We ran HSE06+D3(BJ) calculations in VASP for 10 films that contain indium, and the table shows the resulting electron affinity, ionisation energy and band gap. Before these calculations, the crystal structures had been relaxed with PBE.

\begin{tabular}{lrrrrr}
\hline
crystal & crystal structure & film & electron affinity (eV) & ionisation energy (eV) & band gap (eV) \\
\hline
AlInS3(11-20) & R3c & 12.7 Å & 4.581 & 7.03 & 2.5 \\
InN(11-20) & wurtzite & 7.1 Å & 4.701 & 5.98 & 1.3 \\
Al2Ga2InAs5(11-20) & R3m & 8.2 Å & 3.753 & 5.52 & 1.8 \\
GaIn2AsP2(010) & Imm2 & 8.3 Å & 3.756 & 5.43 & 1.7 \\
In3As2P(11-20) & P3m1 & 8.6 Å & 3.863 & 5.42 & 1.6 \\
InAs(110) & zinc blende & 6.6 Å & 4.171 & 5.30 & 1.1 \\
GaInSb2(11-20) & P3m1 & 6.8 Å & 4.190 & 5.29 & 1.1 \\
GaIn2Sb2As(100) & Imm2 & 8.9 Å & 3.628 & 4.99 & 1.4 \\
InSb(110) & zinc blende & 11.7 Å & 3.832 & 4.91 & 1.1 \\
GdInN2(11-20) & R-3m & 5.2 Å & 3.631 & 3.86 & 0.2 \\
\hline
\end{tabular}

If you sort by ionisation energy, AlInS3(11-20) comes out on top with 7.03 eV, while GdInN2(11-20) sits at the bottom with 3.86 eV. Looking at ionisation energy and band gap side by side, most crystals with a higher ionisation energy also show a larger band gap. One exception is InN(11-20). Its ionisation energy is higher than that of GaIn2AsP2(010) (5.98 eV against 5.43 eV), yet its band gap is smaller (1.3 eV against 1.7 eV). The same happens with InAs(110) and GaIn2Sb2As(100). Although InAs(110) has a higher ionisation energy than GaIn2Sb2As(100) (5.30 eV versus 4.99 eV), its band gap of 1.1 eV is smaller than that of GaIn2Sb2As(100), which is 1.4 eV.